Calculated mean nearest-neighbour distance and band gap for crystals that contain lead

Using Quantum ESPRESSO 7.5 with PBE, we computed the mean nearest-neighbour distance and band gap of 20 crystals that contain lead. The table summarizes the results.

| crystal | structure | mean nearest-neighbour distance (Å) | band gap (eV) |
|---|---|---|---|
| SrTi2PbO6 | Pmm2 | 1.9932 | 2.258 |
| SrHfTiPbO6 | I-4 | 2.1288 | 2.604 |
| NbGaPb2O6 | P4/mmm | 2.1323 | 1.306 |
| PdPbO2 | Imma | 2.1405 | 0.000 |
| RuPbO3 | cubic perovskite | 2.1572 | 0.000 |
| TiTaPb2O6 | I4/m | 2.1605 | 0.000 |
| BaRu2PbO6 | P4/mmm | 2.1679 | 0.000 |
| VPbSO2 | P4/mmm | 2.2160 | 0.000 |
| Ba2SnPbO6 | Fm-3m | 2.2796 | 0.000 |
| KNaPbPN | Pmm2 | 2.6021 | 0.000 |
| Zr2Pb2P3Cl3 | P-6m2 | 2.7007 | 0.000 |
| ZnPb4Te3S2 | Cm | 2.8651 | 0.779 |
| CdPtPb | P4/nmm | 2.8653 | 0.000 |
| Pt6PbSb | P4/mmm | 2.8713 | 0.000 |
| BaSn2PbS4 | C2/m | 2.8725 | 0.966 |
| Pb5TeS4 | R-3m | 3.0343 | 0.549 |
| SnPbSe2 | R-3m | 3.0514 | 0.000 |
| CsTlPb2Br6 | Pmn2_1 | 3.1162 | 2.785 |
| PbSb | P4/mmm | 3.1572 | 0.000 |
| Cs4PbI6 | R-3c | 3.5213 | 3.441 |

Of all entries, Cs4PbI6 has the largest mean nearest-neighbour distance, at 3.5213 Å, and SrTi2PbO6 the smallest, at 1.9932 Å. Here the band gap does not follow the mean nearest-neighbour distance in any obvious way. The mean nearest-neighbour distance of SrHfTiPbO6 is 2.1288 Å and that of TiTaPb2O6 is 2.1605 Å, nearly equal, but the band gaps differ clearly, 2.604 eV versus 0.000 eV.